## Crystals that contain indium: elastic constant C33, Young's modulus and elastic constant C12

I calculated the elastic constant C33, Young's modulus and elastic constant C12 of 15 crystals that contain indium with PET-OMat-S, using UPET, and put the results in the table below.

```
crystal             C33 (GPa)  Young's modulus (GPa)  C12 (GPa)
In4Sb3P (P3m1)          82.60                   49.5       30.2
AlInAg2Te4 (I-4)        49.03                   39.0       33.1
GaIn2Sb2N (P3m1)        95.12                   45.3       35.4
Ga4InP5 (R3m)          151.74                  108.7       41.5
AlGa2In3P6 (P3m1)      143.25                   94.5       45.1
NbInS4 (R-3m)          101.01                  106.5       48.0
In8Ni2AgAu (P422)       96.00                   38.7       52.3
Zn2InCuS4 (I-42m)       91.53                   78.1       55.3
ScNbInC (P-6m2)        207.97                  171.0       69.5
InCu2Ag3 (P-6m2)       140.25                   74.2       72.8
In2AuPd2 (P3m1)        171.58                   60.3       79.0
Ba2InAsO6 (P4/mmm)     175.24                  168.9       79.3
AlGaIn2N4 (P3m1)       288.38                  186.8       91.7
YIn2N3 (P-3m1)         287.17                  215.7      102.8
GaInN2 (R-3m)          345.47                  175.2      165.6
```

As a rough trend, the entries with a higher Young's modulus also have a higher elastic constant C33. It doesn't hold for every pair. For NbInS4 I get a Young's modulus of 106.5 GPa and an elastic constant C33 of 101.01 GPa, for In2AuPd2 a Young's modulus of 60.3 GPa and an elastic constant C33 of 171.58 GPa, so NbInS4 has the higher Young's modulus but its elastic constant C33 is lower.

GaInN2 has the highest elastic constant C33 in the table at 345.47 GPa, and AlInAg2Te4 has the lowest elastic constant C33 at 49.03 GPa. The 4 crystals that contain nitrogen have a mean elastic constant C33 of 254.04 GPa, the others one of 128.20 GPa.